**Crystals that contain cadmium: mean nearest-neighbour distance and basal-plane lattice thermal conductivity at 300 K**

The table lists the mean nearest-neighbour distance and basal-plane lattice thermal conductivity at 300 K of 7 crystals that contain cadmium, all calculated with PBEsol in the unnamed code.

```
crystal             mean nearest-neighbour distance (Å)  basal-plane lattice thermal conductivity at 300 K (W/(m K))
MgCd3Te2Se2 (P3m1)                               2.6867                                                            4
CdAg2GeTe4 (I-42m)                               2.6798                                                            1
Cd2TeS (R3m)                                     2.5953                                                            5
Cd2HgS3 (P3m1)                                   2.5274                                                            3
Cd2GeSnAs4 (I-4)                                 2.5160                                                            7
CdZnS2 (I-42d)                                   2.3739                                                           12
Zn3CdO4 (P-4m2)                                  1.9991                                                           18
```

The mean nearest-neighbour distance is largest for MgCd3Te2Se2 at 2.6867 Å and smallest for Zn3CdO4 at 1.9991 Å. Crystals with a larger mean nearest-neighbour distance mostly have a lower basal-plane lattice thermal conductivity at 300 K. Compare MgCd3Te2Se2 and CdAg2GeTe4: the mean nearest-neighbour distance is 2.6867 Å for MgCd3Te2Se2 and 2.6798 Å for CdAg2GeTe4, while the basal-plane lattice thermal conductivity at 300 K is 4 W/(m K) and 1 W/(m K). Against the tendency, the basal-plane lattice thermal conductivity at 300 K of MgCd3Te2Se2 is higher.